# Point defects in crystals that contain strontium: maximum shift of a host atom, defect formation energy and maximum gap near the Fermi level

Using Quantum ESPRESSO 7.5 with PBEsol, the maximum shift of a host atom, defect formation energy and maximum gap near the Fermi level were calculated for 8 point defects in crystals that contain strontium. The table shows the results.

| crystal | crystal structure | defect | max. shift of a host atom (Å) | defect formation energy (eV) | max. gap near the Fermi level (eV) |
|---|---|---|---|---|---|
| Sr2TaAlO6 | Fm-3m | Sr vacancy, cell of 39 atoms | 0.1 | 8.65 | 3.80 |
| Sr2PbO4 | Pbam | Pb-on-Sr antisite, cell of 28 atoms | 0.1 | 3.90 | 1.10 |
| SrTiO3 | cubic perovskite | Ti vacancy, cell of 34 atoms | 0.2 | 15.47 | 2.33 |
| SrMoSnO6 | P312 | O vacancy, cell of 26 atoms | 0.3 | 3.78 | 1.44 |
| CsSr2AsCl2 | P-6m2 | Sr-on-Cs antisite, cell of 24 atoms | 0.4 | 1.20 | 0.34 |
| SrAl2B2O7 | R32 | B vacancy, cell of 35 atoms | 0.4 | 11.21 | 3.57 |
| SrO | rock salt | Sr interstitial, cell of 33 atoms | 0.5 | 6.37 | 3.17 |
| SrCaSi | Pnma | Ca interstitial, cell of 25 atoms | 0.6 | 2.50 | 0.39 |

In most cases, a crystal with a higher defect formation energy also has a larger maximum gap near the Fermi level. The tendency does not hold for the Ti vacancy in SrTiO3 and the Sr vacancy in Sr2TaAlO6: the Ti vacancy in SrTiO3 has the higher defect formation energy, 15.47 eV against 8.65 eV, but a smaller maximum gap near the Fermi level, 2.33 eV against 3.80 eV. The maximum gap near the Fermi level ranges from 0.34 eV for the Sr-on-Cs antisite in CsSr2AsCl2 to 3.80 eV for the Sr vacancy in Sr2TaAlO6. The defects are neutral, and their energies are for atoms exchanged with the pure elements.